This screening covered 7 crystals that contain cobalt. Their net spin moment per atom and Fermi velocity were computed with r2SCAN in VASP 6.6.1 and are collected in the table. Unlike the other columns, the mean atomic mass comes from the formula alone, not from the calculations.

```
crystal             net moment per atom (μB)  mean Fermi velocity (×10⁵ m/s)  mean atomic mass (u)
Co3Mo (Cu3Au type)                       0.3                            2.98                  68.2
ZrCo3 (Cu3Au type)                       0.7                            2.68                  67.0
TaCo2Sn (Heusler)                        0.8                            3.10                 104.4
Co2PtGe (Heusler)                        0.8                            3.35                  96.4
Co2NiGe (Heusler)                        0.9                            3.22                  62.3
CoCu (WC type)                           0.9                            5.43                  61.2
Co3Ir (Cu3Au type)                       1.7                            4.35                  92.3
```

There is a general trend for the net spin moment per atom and the Fermi velocity to rise together, although it does not hold for every crystal. ZrCo3 goes against the trend when set beside Co3Mo. Its net spin moment per atom is larger, 0.7 μB against 0.3 μB, while its Fermi velocity is lower, 2.68 ×10⁵ m/s against 2.98 ×10⁵ m/s.